## Table: mean nearest-neighbour distance, Young's modulus, elastic constant C12 and maximum zone-centre phonon frequency without LO shift for crystals that contain phosphorus

Here we collect 9 crystals that contain phosphorus and their mean nearest-neighbour distance, Young's modulus, elastic constant C12 and maximum zone-centre phonon frequency without LO shift. Every value was calculated with GFN1-xTB, using tblite 0.8.0.

| crystal | mean nearest-neighbour distance (Å) | Young's modulus (GPa) | C12 (GPa) | max. phonon at Γ, no LO shift (cm⁻¹) |
|---|---|---|---|---|
| BP (P-6m2) | 1.863 | 96.23 | 155.61 | 922 |
| B4AsP3 (I-42m) | 1.988 | 311.61 | 89.69 | 763 |
| B3PN2 (R32) | 1.535 | 96.94 | 64.31 | 1146 |
| Al2Ga2BP5 (R3m) | 2.294 | 100.09 | 61.59 | 649 |
| Al5InP6 (P3m1) | 2.413 | 81.99 | 51.78 | 407 |
| AlGa2In3P6 (P3m1) | 2.478 | 79.57 | 49.52 | 387 |
| Al5As4P (R3m) | 2.401 | 77.31 | 48.62 | 418 |
| Al4AsP3 (R3m) | 2.390 | 90.96 | 45.53 | 423 |
| Al2GaP3 (P3m1) | 2.408 | 92.11 | 42.43 | 390 |

BP comes out with the highest elastic constant C12, at 155.61 GPa, while Al2GaP3 has the lowest elastic constant C12, at 42.43 GPa. There is a rough trend that the maximum zone-centre phonon frequency without LO shift is higher where the elastic constant C12 is higher. Al5InP6 and Al4AsP3 go the other way. Although the elastic constant C12 of Al5InP6 (51.78 GPa) is higher than that of Al4AsP3 (45.53 GPa), the maximum zone-centre phonon frequency without LO shift of Al5InP6 (407 cm⁻¹) is lower than that of Al4AsP3 (423 cm⁻¹).